### Calculated band gap and volume per atom of crystals of space group I4/mmm that contain oxygen

Listed are 12 crystals of space group I4/mmm that contain oxygen together with their band gap and volume per atom. The values were calculated in Quantum ESPRESSO with PBEsol.

```
crystal        band gap (eV)  volume per atom (Å³)
Ba2SrTi4PbO12            1.9                 12.26
SrO2                     2.8                 13.64
Ba4Hf2TiSnO12            3.0                 13.88
Na2CuO2                  0.0                 13.88
Ba2RuO4                  0.0                 14.84
Ba2IrO4                  0.0                 15.10
Ba2HfO4                  3.4                 16.35
Sr2IrS2O2                0.0                 17.16
Sr2Ti2As2OF2             0.0                 17.20
Ba2Ti2Fe2As4O            0.0                 19.13
Na4Br2O                  2.0                 21.47
CsCuO                    0.9                 23.45
```

The volume per atom ranges from 12.26 Å³ for Ba2SrTi4PbO12 to 23.45 Å³ for CsCuO. The volume per atom does not appear to follow the band gap in any systematic way for the crystals listed here.